### Crystals of four elements: calculated formation energy and density

The table below lists the formation energy and density of 9 crystals of four elements, all calculated with PBE+D3(BJ) in VASP.

\begin{tabular}{lrr}
\hline
crystal & formation energy (eV/atom) & density (g/cm³) \\
\hline
Pt4TeSe4S3 (Cm) & -0.27 & 8.964 \\
HfTa2MoSe8 (P3m1) & -0.83 & 8.109 \\
TiWMo2Se8 (Pm) & -0.62 & 7.176 \\
GaIn2As2N (I-4m2) & -0.03 & 5.850 \\
BiSbS2Br2 (Pmn2\_1) & -0.68 & 5.801 \\
Sn4TeSeS6 (P3m1) & -0.20 & 5.247 \\
HfTiBr5Cl3 (P1) & -1.62 & 4.171 \\
AlAsPN (P-6m2) & 0.62 & 3.763 \\
Al2B3AsN6 (Amm2) & -0.31 & 3.092 \\
\hline
\end{tabular}

The formation energy does not follow the density in any evident way here. The mean density is 7.374 g/cm³ among the 4 crystals that contain selenium and 4.535 g/cm³ among those that do not. Across the table, the density ranges from 3.092 g/cm³ for Al2B3AsN6 to 8.964 g/cm³ for Pt4TeSe4S3.

Calculations of this kind do not show whether all of these crystals can be made, and some of them exist only on paper.